# Calculated work function and surface energy of films with (100) faces that contain bismuth

We report the work function and surface energy of 20 films with (100) faces that contain bismuth. The values were obtained from PBE calculations in VASP.

```json
[
  {"crystal": "Ba4BiSb(100)", "crystal structure": "I4mm", "film": "10.7 Å", "work function (eV)": 2.17, "surface energy (J/m²)": 0.321},
  {"crystal": "K5Ca2Bi3(100)", "crystal structure": "I4/mmm", "film": "8.5 Å", "work function (eV)": 2.51, "surface energy (J/m²)": 0.316},
  {"crystal": "La4BiSb(100)", "crystal structure": "I4mm", "film": "7.0 Å", "work function (eV)": 2.81, "surface energy (J/m²)": 0.772},
  {"crystal": "La2BiO2(100)", "crystal structure": "I4/mmm", "film": "8.2 Å", "work function (eV)": 2.81, "surface energy (J/m²)": 0.748},
  {"crystal": "Sr4Bi2O(100)", "crystal structure": "I4/mmm", "film": "7.6 Å", "work function (eV)": 3.14, "surface energy (J/m²)": 0.717},
  {"crystal": "BiSbTe3(100)", "crystal structure": "Immm", "film": "4.6 Å", "work function (eV)": 3.71, "surface energy (J/m²)": 0.128},
  {"crystal": "MgZr2TiBi2(100)", "crystal structure": "Immm", "film": "6.3 Å", "work function (eV)": 3.76, "surface energy (J/m²)": 0.944},
  {"crystal": "CuBiTeO(100)", "crystal structure": "P4/nmm", "film": "4.1 Å", "work function (eV)": 3.82, "surface energy (J/m²)": 0.243},
  {"crystal": "AlWBi(100)", "crystal structure": "I4mm", "film": "8.8 Å", "work function (eV)": 3.90, "surface energy (J/m²)": 1.462},
  {"crystal": "InBi(100)", "crystal structure": "P4/nmm", "film": "7.4 Å", "work function (eV)": 3.98, "surface energy (J/m²)": 0.365},
  {"crystal": "CuBiSeO(100)", "crystal structure": "P4/nmm", "film": "5.9 Å", "work function (eV)": 3.99, "surface energy (J/m²)": 0.459},
  {"crystal": "SnBi(100)", "crystal structure": "I-4m2", "film": "12.4 Å", "work function (eV)": 4.00, "surface energy (J/m²)": 0.210},
  {"crystal": "PtBi2(100)", "crystal structure": "I4/mmm", "film": "5.1 Å", "work function (eV)": 4.03, "surface energy (J/m²)": 0.597},
  {"crystal": "CuAuSn4Bi4(100)", "crystal structure": "C2", "film": "13.2 Å", "work function (eV)": 4.08, "surface energy (J/m²)": 0.337},
  {"crystal": "GaIn4Bi3As2(100)", "crystal structure": "I-4m2", "film": "9.2 Å", "work function (eV)": 4.11, "surface energy (J/m²)": 0.266},
  {"crystal": "GaIn4Bi5(100)", "crystal structure": "I-4m2", "film": "7.2 Å", "work function (eV)": 4.14, "surface energy (J/m²)": 0.274},
  {"crystal": "ZrInCuBi(100)", "crystal structure": "P4/nmm", "film": "4.2 Å", "work function (eV)": 4.36, "surface energy (J/m²)": 0.540},
  {"crystal": "GaNi2Bi(100)", "crystal structure": "Pmn2_1", "film": "6.1 Å", "work function (eV)": 4.41, "surface energy (J/m²)": 0.926},
  {"crystal": "Ga3BiAs2(100)", "crystal structure": "I-4m2", "film": "6.3 Å", "work function (eV)": 4.43, "surface energy (J/m²)": 0.447},
  {"crystal": "PdBiSb(100)", "crystal structure": "P-1", "film": "8.0 Å", "work function (eV)": 4.45, "surface energy (J/m²)": 0.556}
]
```

No consistent trend connects the work function with the surface energy in this table. Across the table, the surface energy spans from 0.128 J/m² for BiSbTe3(100) up to 1.462 J/m² for AlWBi(100).